The table lists mean nearest-neighbour distance, interlayer binding energy and layer spacing for 7 sheets that contain selenium. All values were calculated with PET-MAD-S 1.6+D3(BJ) in UPET 0.3.1.

<table>
<tr><th>crystal</th><th>form</th><th>mean nearest-neighbour distance (Å)</th><th>binding energy of the two layers (J/m²)</th><th>layer spacing (Å)</th></tr>
<tr><td>ZrSeS</td><td>parallel, Se over Se</td><td>2.6082</td><td>0.344</td><td>5.95</td></tr>
<tr><td>SnSeS</td><td>turned 180°, Se over S</td><td>2.6273</td><td>0.164</td><td>6.82</td></tr>
<tr><td>SnSe2</td><td>parallel, Se over Se</td><td>2.7102</td><td>0.171</td><td>7.01</td></tr>
<tr><td>WTeSe</td><td>turned 180°, Te over Se</td><td>2.6029</td><td>0.299</td><td>7.44</td></tr>
<tr><td>InSe</td><td>turned 180°, Se over a hollow</td><td>2.6448</td><td>0.287</td><td>8.32</td></tr>
<tr><td>SbAsTeSe2</td><td>turned 180°, Se over Te</td><td>2.7727</td><td>0.359</td><td>9.65</td></tr>
<tr><td>Bi2Te2Se</td><td>parallel, Te over Se</td><td>3.0494</td><td>0.332</td><td>10.22</td></tr>
</table>

Sorting by layer spacing brings out a trend. A larger layer spacing generally means a larger mean nearest-neighbour distance. WTeSe and SnSeS go against this. WTeSe has the larger layer spacing (7.44 Å against 6.82 Å), yet its mean nearest-neighbour distance is smaller: 2.6029 Å against 2.6273 Å. Of the crystals listed, 3 contain tellurium. For them the layer spacing averages 9.10 Å. The remaining crystals average 7.03 Å.